**Calculated volume per atom, net spin moment per atom and formation energy of crystals that contain silicon**

Using PBE+U as implemented in VASP, we obtain the volume per atom, net spin moment per atom and formation energy of 11 crystals that contain silicon, shown in the table. The calculations do not produce the mean atomic mass, which follows from the chemical formula.

\begin{tabular}{lrrrrr}
\hline
crystal & structure & volume per atom (Å³) & net moment per atom (μB) & formation energy (eV/atom) & mean atomic mass (u) \\
\hline
Gd2RhSi3 & P6\_3/mmc & 19.6 & 0.00 & -0.895 & 83.61 \\
SrVSiO5 & C2/c & 12.4 & 0.12 & -3.090 & 30.83 \\
Eu3Co4Si4 & Immm & 17.9 & 1.85 & -0.384 & 73.09 \\
CaGd3Pt2Si6 & P6/mmm & 26.9 & 1.84 & 0.047 & 89.21 \\
Gd3Ni6Si4P2 & Immm & 14.9 & 0.48 & -0.894 & 66.55 \\
EuCrSi3 & P6\_3mc & 17.3 & 0.00 & -0.319 & 57.64 \\
Rb3VSi2O7 & Cmcm & 14.8 & 0.15 & -2.667 & 36.58 \\
Gd2Co5Si8 & P-3m1 & 14.2 & 0.83 & -0.621 & 55.59 \\
SrMnSi2O7 & Cmcm & 12.7 & 0.27 & -2.824 & 28.25 \\
EuZnSi2 & I4\_1/amd & 19.8 & 0.00 & -0.314 & 68.38 \\
MnIn6Si2O9 & Fm-3m & 14.7 & 0.17 & -1.936 & 52.45 \\
\hline
\end{tabular}

In most cases, the crystal with the higher mean atomic mass also has the larger volume per atom. Compared with Rb3VSi2O7, Gd2Co5Si8 has a higher mean atomic mass (55.59 u against 36.58 u) but a smaller volume per atom (14.2 Å³ against 14.8 Å³), contrary to the trend. CaGd3Pt2Si6 has the largest volume per atom in the table (26.9 Å³), and SrVSiO5 has the smallest volume per atom (12.4 Å³). The mean volume per atom is 13.7 Å³ among the 4 crystals that contain oxygen and 18.7 Å³ among the others.